Calculated lattice parameter a, density of states near the Fermi level and formation energy of crystals of space group I4/mmm that contain nitrogen

Calculations with LDA, carried out in VASP 6.6.1, gave the lattice parameter a, density of states near the Fermi level and formation energy of 17 crystals of space group I4/mmm that contain nitrogen shown in the table.

| crystal | a (Å) | DOS within 0.2 eV of the Fermi level (states/eV per atom) | formation energy (eV/atom) |
|---|---|---|---|
| ZrV4N5 | 2.957 | 0.653 | −1.4759 |
| ZrNb4N5 | 3.102 | 0.397 | −1.5829 |
| Ti2MoCN2 | 2.989 | 0.430 | −1.4039 |
| Ti2NbCN2 | 3.028 | 0.339 | −1.6222 |
| ZrCr4N5 | 2.965 | 0.840 | −0.8680 |
| Mo4N3 | 4.212 | 0.866 | −0.5610 |
| YSc2N3 | 3.248 | 0.031 | −2.1769 |
| Zr2HfCN2 | 3.213 | 0.253 | −1.8335 |
| Nb4N3 | 4.338 | 0.390 | −1.3936 |
| Ti2VCN2 | 2.926 | 0.393 | −1.6149 |
| Zr2TiN3 | 3.139 | 0.364 | −2.1279 |
| Ti2NbN3 | 3.019 | 0.419 | −1.8672 |
| LaN2 | 3.660 | 0.641 | −1.2619 |
| HfTi2CN2 | 3.080 | 0.357 | −1.7349 |
| HfNb2CN2 | 3.135 | 0.388 | −1.3464 |
| ZrTi4N5 | 3.022 | 0.399 | −2.1356 |
| W4N3 | 4.208 | 0.673 | −0.2968 |

The density of states near the Fermi level was highest for Mo4N3 (0.866 states/eV per atom) and lowest for YSc2N3 (0.031 states/eV per atom). When the crystals were compared pairwise, the one with the higher formation energy usually also had the higher density of states near the Fermi level. For Ti2NbCN2 and ZrTi4N5, the relation was reversed: Ti2NbCN2 had the higher formation energy (−1.6222 eV/atom, compared with −2.1356 eV/atom), yet its density of states near the Fermi level (0.339 states/eV per atom) was lower than that of ZrTi4N5 (0.399 states/eV per atom). An additional deviation was observed between HfNb2CN2 and Ti2NbN3. Compared with Ti2NbN3, HfNb2CN2 showed a higher formation energy (−1.3464 eV/atom against −1.8672 eV/atom), while its density of states near the Fermi level was lower (0.388 states/eV per atom against 0.419 states/eV per atom). Although the formation energy of YSc2N3 (−2.1769 eV/atom) was close to that of ZrTi4N5 (−2.1356 eV/atom), the density of states near the Fermi level differed markedly, at 0.031 states/eV per atom against 0.399 states/eV per atom.